The table lists the surface energy, work function, density of states near the Fermi level and mean nearest-neighbour distance of 9 films that contain platinum. All values were calculated with PBEsol in the unnamed plane-wave code.

```
crystal,crystal structure,film,surface energy (J/m²),work function (eV),DOS within 0.2 eV of the Fermi level (states/eV per atom),mean nearest-neighbour distance (Å)
Pt3Rh(111),Cu3Au type,6.7 Å,2.050,5.69,2.238,2.72
ThPt2B2C(100),I4/mmm,5.7 Å,2.263,4.38,0.591,1.91
PtAs(10-10),NiAs type,6.7 Å,0.703,4.93,0.606,2.54
Pt4B(0001),R-3m,21.0 Å,1.495,5.60,0.712,2.27
PtSi(110),Pnma,7.6 Å,1.690,4.85,0.368,2.36
Pd2Pt7(0001),P-31m,20.3 Å,1.760,5.80,1.950,2.75
Al6NiCuPt2(11-20),P3m1,8.3 Å,1.576,4.80,0.351,2.46
Fe3Ni2Pt(100),Pmma,3.6 Å,2.602,4.84,1.014,2.40
Pt3O4(111),Pm-3n,8.1 Å,1.661,5.48,0.866,1.94
```

The work function is largest for Pd2Pt7(0001) and smallest for ThPt2B2C(100). The values are 5.80 eV and 4.38 eV. Where the work function is larger, the density of states near the Fermi level is mostly higher too. PtAs(10-10) and Fe3Ni2Pt(100) break the tendency. With 4.93 eV, the work function of PtAs(10-10) is larger than the 4.84 eV of Fe3Ni2Pt(100). Its density of states near the Fermi level, 0.606 states/eV per atom, is lower than the 1.014 states/eV per atom of Fe3Ni2Pt(100).